In this exercise we examine 11 crystals that contain barium. The table reports their density and volume per atom, each calculated with SevenNet-l3i5 as implemented in SevenNet.

```
crystal                density (g/cm³)  volume per atom (Å³)
BaLiAs (P-6m2)                   4.373                  27.7
Ba2SO (Pmma)                     4.952                  27.1
Ba3CaNb2O9 (P6_3/mmc)            5.333                  16.2
BaCa2PbO (P4/mmm)                5.344                  27.4
BaPd4O8 (R-3m)                   5.456                  16.2
Ba3SrZr2O8 (Amm2)                5.595                  17.2
Ba3SrMn4O12 (P-3m1)              5.727                  13.2
Ba2CuO3 (Immm)                   6.078                  17.6
BaLaAgTeO6 (F-43m)               6.732                  15.0
Ba3SrTa2O9 (P-3m1)               6.908                  16.1
Ba2TaFeO6 (Fm-3m)                7.324                  13.8
```

A general tendency may be observed here: the larger the volume per atom, the lower, as a rule, the density. One exception is Ba3SrTa2O9. Its volume per atom of 16.1 Å³ exceeds the 13.2 Å³ of Ba3SrMn4O12, while its density, at 6.908 g/cm³, is higher than that of Ba3SrMn4O12, at 5.727 g/cm³. Although the volume per atom of Ba3SrTa2O9 exceeds that of Ba3SrMn4O12, Ba3SrTa2O9 has the higher density. This follows from the mean atomic mass, which is 67.0 u for Ba3SrTa2O9 and only 45.6 u for Ba3SrMn4O12. Density being mean atomic mass over volume per atom, the heavier atoms more than offset the larger volume. With volumes per atom of 16.2 Å³ and 16.1 Å³, Ba3CaNb2O9 and Ba3SrTa2O9 are almost alike in this respect, yet the density is 5.333 g/cm³ for the one and 6.908 g/cm³ for the other. The largest volume per atom in the table belongs to BaLiAs (27.7 Å³), the smallest to Ba3SrMn4O12 (13.2 Å³).

Whether each of these crystals can be made is not settled by calculations of this kind. Some of them exist only on paper.